Formation energy, mean nearest-neighbour distance, minimum direct gap and density in a set of crystals that contain aluminium

Here we look at 11 crystals that contain aluminium. Their formation energy, mean nearest-neighbour distance, minimum direct gap and density were calculated with PBE, using the unnamed code, and are given in the table.

<table>
<tr><th>crystal</th><th>structure</th><th>formation energy (eV/atom)</th><th>mean nearest-neighbour distance (Å)</th><th>minimum direct gap (eV)</th><th>density (g/cm³)</th></tr>
<tr><td>AlGaO3</td><td>R-3</td><td>−2.3832</td><td>1.90</td><td>3.9</td><td>5.11</td></tr>
<tr><td>LuAlGa2O6</td><td>R3</td><td>−2.4645</td><td>1.95</td><td>3.4</td><td>6.89</td></tr>
<tr><td>ScAlIn2O6</td><td>R3</td><td>−2.3295</td><td>2.01</td><td>2.8</td><td>5.65</td></tr>
<tr><td>Al5AsP4</td><td>R3m</td><td>−0.6020</td><td>2.39</td><td>2.3</td><td>2.59</td></tr>
<tr><td>Zn2Al3InO8</td><td>Cm</td><td>−2.2268</td><td>1.93</td><td>2.1</td><td>5.00</td></tr>
<tr><td>ZnAlInO4</td><td>R3m</td><td>−2.0052</td><td>1.97</td><td>1.8</td><td>5.55</td></tr>
<tr><td>Al2Ga2AsP3</td><td>Amm2</td><td>−0.4973</td><td>2.39</td><td>1.4</td><td>3.48</td></tr>
<tr><td>Y2Sc2AlIn3N8</td><td>P2</td><td>−0.8084</td><td>2.23</td><td>1.1</td><td>6.17</td></tr>
<tr><td>AlGaAg2Te4</td><td>I-4</td><td>−0.3229</td><td>2.70</td><td>0.6</td><td>5.42</td></tr>
<tr><td>Sc3Al2InN6</td><td>P4mm</td><td>−1.1512</td><td>2.09</td><td>0.5</td><td>4.92</td></tr>
<tr><td>AlGaSbAs</td><td>R3m</td><td>−0.2713</td><td>2.54</td><td>0.2</td><td>4.57</td></tr>
</table>

The minimum direct gap ranges from 0.2 eV for AlGaSbAs up to 3.9 eV for AlGaO3. In general, the formation energy goes down as the minimum direct gap goes up, although not in every case. This does not hold for Al2Ga2AsP3 and Sc3Al2InN6, though: the minimum direct gap of Al2Ga2AsP3 is larger (1.4 eV compared with 0.5 eV), yet its formation energy is higher than that of Sc3Al2InN6 (−0.4973 eV/atom compared with −1.1512 eV/atom). On average, the minimum direct gap is 2.8 eV for the 5 crystals that contain oxygen and 1.0 eV for the rest.